## Table of distance to the site's neighbours and change in volume per atom: point defects in crystals that contain oxygen

Below are calculated values of the distance to the site's neighbours and change in volume per atom for 12 point defects in crystals that contain oxygen. The method throughout was PBEsol, run in VASP.

\begin{tabular}{lrrrr}
\hline
crystal & crystal structure & defect & mean distance to neighbours (Å) & change in volume (\%) \\
\hline
ZnCdO2 & R3m & Al-doped, cell of 28 atoms & 1.7902 & -2.945 \\
Ba2ZrSnO6 & P4/mmm & Ga-doped, cell of 40 atoms & 2.0412 & -0.860 \\
MgTa2O6 & P4\_2/mnm & Ir-doped, cell of 36 atoms & 1.9755 & -0.621 \\
Mg5Zn2O7 & R-3m & 6.67\% Li & 2.1614 & -0.342 \\
MgZnO2 & Cm & Ga-doped, cell of 36 atoms & 1.8926 & 0.788 \\
W3MoO12 & P4mm & Ta-doped, cell of 32 atoms & 1.9261 & 0.822 \\
ZnCdW2O8 & P2 & 6.25\% F & 2.2733 & 1.271 \\
AlHO2 & Pnma & 12.5\% Mg & 2.0365 & 2.298 \\
Mg2ZnO3 & C2/m & Au-doped, cell of 36 atoms & 2.2787 & 2.941 \\
HfSnO4 & Cmmm & 12.5\% F, +3\% biaxial strain in the (001) plane & 2.2299 & 3.013 \\
SiGeO4 & P-42\_1m & Sb-doped, cell of 24 atoms & 2.0465 & 5.826 \\
Ba3Zr2O7 & I4/mmm & 7.14\% As & 2.6004 & 6.038 \\
\hline
\end{tabular}

- Change in volume per atom and distance to the site's neighbours broadly go together here: a larger change in volume per atom usually comes with a larger distance to the site's neighbours.
- Ga-doped MgZnO2 goes against this: its change in volume per atom is larger than that of Ga-doped Ba2ZrSnO6 (0.788 % against −0.860 %), yet its distance to the site's neighbours is smaller (1.8926 Å against 2.0412 Å).
- A further case: AlHO2 with 12.5% Mg has a larger change in volume per atom than Mg5Zn2O7 with 6.67% Li (2.298 % as opposed to −0.342 %), and yet the distance to the site's neighbours of AlHO2 with 12.5% Mg, 2.0365 Å, is smaller than that of Mg5Zn2O7 with 6.67% Li, 2.1614 Å.
- Of the crystals listed, Ba3Zr2O7 with 7.14% As has the largest change in volume per atom, at 6.038 %, whilst Al-doped ZnCdO2 has the smallest, at −2.945 %.